### The mean nearest-neighbour distance, maximum zone-centre phonon frequency without LO shift and minimum optical phonon frequency of crystals of two elements

I ran PET-MAD-S 1.6+D3(BJ) calculations in UPET for 14 crystals of two elements, and the table gives the mean nearest-neighbour distance, maximum zone-centre phonon frequency without LO shift and minimum optical phonon frequency that came out of them.

```
crystal     structure  mean nearest-neighbour distance (Å)  max. phonon at Γ, no LO shift (cm⁻¹)  min. optical phonon at Γ (cm⁻¹)
SrC2             C2/m                                 1.75                               1923.62                             73.8
Te2C             Pbcn                                 1.91                               1097.21                             19.3
SiC            P6_3mc                                 1.88                                915.95                            191.6
PdO          P4_2/mmc                                 2.03                                650.71                            161.7
RuP2             Pnnm                                 2.26                                473.18                            168.4
AsP5               Cm                                 2.24                                434.74                             79.8
GaP          wurtzite                                 2.35                                370.45                             81.0
HgS            P3_221                                 2.39                                336.87                             38.5
ZrS2        CdI2 type                                 2.57                                324.49                            174.2
InS               R3m                                 2.52                                303.52                             42.3
InSe              R3m                                 2.64                                233.44                             36.5
Sb2Se3           R-3m                                 2.83                                211.42                             53.4
Sb2Te3           R-3m                                 3.02                                179.89                             51.9
K2Te     antifluorite                                 3.50                                117.12                            112.7
```

Crystals with a larger mean nearest-neighbour distance mostly have a lower maximum zone-centre phonon frequency without LO shift. Te2C and SiC go against this: with 1.91 Å against 1.88 Å, Te2C has the larger mean nearest-neighbour distance, while its maximum zone-centre phonon frequency without LO shift (1097.21 cm⁻¹) is higher than that of SiC (915.95 cm⁻¹). Of all the crystals here, K2Te has the largest mean nearest-neighbour distance (3.50 Å), while SrC2 has the smallest (1.75 Å).